# Table of entropy at 298 K and shear modulus for a set of crystals that contain tin

For this screening we calculated the entropy at 298 K and shear modulus of 13 crystals that contain tin using PET-OMAD-S as implemented in UPET, and the results are collected in the table.

| crystal | structure | entropy at 298 K (J/(K·mol of atoms)) | shear modulus (GPa) |
|---|---|---|---|
| Mg4Cu4Sn3Sb | P-43m | 34.5 | 37 |
| Ag3Sn | Cu3Au type | 46.7 | 23 |
| Sc3SnB | Pm-3m | 27.9 | 68 |
| IrSn2 | fluorite | 39.9 | 35 |
| SiSn | P-6m2 | 32.6 | 30 |
| Li2CuSn | F-43m | 29.7 | 30 |
| Na2AgSn | F-43m | 42.8 | 16 |
| HfSi2SnO8 | Cmmm | 14.7 | 131 |
| SnO2 | I4_1/amd | 19.8 | 45 |
| Si2SnPbO8 | Cmmm | 15.8 | 105 |
| LiInSn | half-Heusler | 39.7 | 17 |
| SiSn | Imm2 | 32.9 | 24 |
| Pd3Sn | Cu3Au type | 38.1 | 64 |

The highest shear modulus belongs to HfSi2SnO8 and the lowest shear modulus to Na2AgSn, with 131 GPa and 16 GPa respectively. Crystals with a higher entropy at 298 K mostly have a lower shear modulus, though the trend is not strict.

Compare Pd3Sn with Li2CuSn: the entropy at 298 K is higher for Pd3Sn (38.1 J/(K·mol of atoms) against 29.7 J/(K·mol of atoms)), while the shear modulus is higher (64 GPa against 30 GPa). Splitting the table helps here: crystals that contain oxygen (3 of them) average 94 GPa in shear modulus, the remaining ones 34 GPa.